Listed below are 14 crystals of the NiAs type together with their Grüneisen parameter and elastic constant C44, as calculated with PBEsol in Quantum ESPRESSO 7.5.

| crystal | Grüneisen parameter at 300 K | C44 (GPa) |
|---|---|---|
| RhTe | 2.344 | 38.3 |
| AlAg | 2.330 | 33.6 |
| PdTe | 2.210 | 22.8 |
| PdSb | 2.103 | 45.2 |
| AuSn | 2.061 | 28.5 |
| PtSn | 2.019 | 65.2 |
| AlRh | 1.966 | 62.4 |
| NiAs | 1.923 | 64.8 |
| NbC | 1.803 | 102.6 |
| TiS | 1.770 | 182.2 |
| TaN | 1.686 | 231.7 |
| VAs | 1.592 | 194.8 |
| VP | 1.447 | 237.4 |
| TiAs | 1.322 | 126.9 |

The elastic constant C44 is highest for VP (237.4 GPa) and lowest for PdTe (22.8 GPa). On the whole, the Grüneisen parameter is smaller in crystals whose elastic constant C44 is higher, although not in every case.

The tendency breaks down for TaN and TiAs: TaN has the higher elastic constant C44 of the two (231.7 GPa against 126.9 GPa), yet its Grüneisen parameter (1.686) is larger than that of TiAs (1.322). Likewise, RhTe and PdTe do not follow the general pattern: the elastic constant C44 is higher for RhTe (38.3 GPa) than for PdTe (22.8 GPa), while the Grüneisen parameter is larger for RhTe (2.344) than for PdTe (2.210).